# Calculated distance to the site's neighbours and change in volume per atom of boron-doped crystals

Values of distance to the site's neighbours and change in volume per atom for 8 boron-doped crystals are given below. They were calculated with MACE 0.3.16 at the MACE-MPA-0 level.

| crystal | crystal structure | defect | mean distance to neighbours (Å) | change in volume (%) |
|---|---|---|---|---|
| Si | diamond | B-doped, cell of 32 atoms | 2.08 | -3.067 |
| TaSi3C4 | P3m1 | B-doped, cell of 32 atoms | 1.78 | -2.025 |
| Ti2C | R-3m | B-doped, cell of 36 atoms | 2.17 | 0.438 |
| Zr2CN | P-3m1 | B-doped, cell of 36 atoms | 2.39 | 0.815 |
| TaSiC2 | P-4m2 | B-doped, cell of 32 atoms | 2.07 | 0.802 |
| Ti4CN | I-4m2 | B-doped, cell of 30 atoms | 2.15 | 1.086 |
| Sr3MnN3 | P6_3/m | B-doped, cell of 28 atoms | 1.82 | 1.817 |
| Ti4C3N | R-3m | B-doped, cell of 32 atoms | 2.21 | 1.156 |

B-doped Sr3MnN3 and B-doped Si mark the two ends of the change in volume per atom range. The value is 1.817 % for B-doped Sr3MnN3 and -3.067 % for B-doped Si. We find no clear trend of the change in volume per atom with the distance to the site's neighbours in this set. Of the crystals listed, 3 contain silicon. Their mean change in volume per atom is -1.430 %, against 1.062 % for the others.